We calculate the Poisson's ratio, volume per atom and shear modulus of 10 crystals that contain silicon with Tersoff in LAMMPS and collect the values in the table below.

| crystal | structure | Poisson's ratio | volume per atom (Å³) | shear modulus (GPa) |
|---|---|---|---|---|
| Si11Ge | C2 | 0.268 | 20.234 | 52.5 |
| Si3Ge5 | Amm2 | 0.266 | 22.998 | 41.9 |
| Si7C | P-43m | 0.257 | 16.963 | 70.7 |
| Si5Ge3 | P-43m | 0.242 | 20.954 | 55.5 |
| SiGe | P-6m2 | 0.235 | 21.280 | 55.5 |
| SiGe | Pmm2 | 0.234 | 21.279 | 56.3 |
| SiGe | P3m1 | 0.234 | 21.275 | 56.4 |
| SiGe | zinc blende | 0.230 | 21.273 | 57.0 |
| SiC | I-4m2 | 0.222 | 10.684 | 137.2 |
| SiC7 | P-43m | 0.119 | 6.734 | 359.1 |

- Crystals with a higher shear modulus mostly have a smaller volume per atom.
- Compare SiGe (Pmm2) with Si11Ge: SiGe (Pmm2) has the higher shear modulus (56.3 GPa versus 52.5 GPa) but the larger volume per atom (21.279 Å³ versus 20.234 Å³).
- Of the crystals, 3 contain carbon. Their mean volume per atom is 11.460 Å³, compared with 21.328 Å³ for the rest.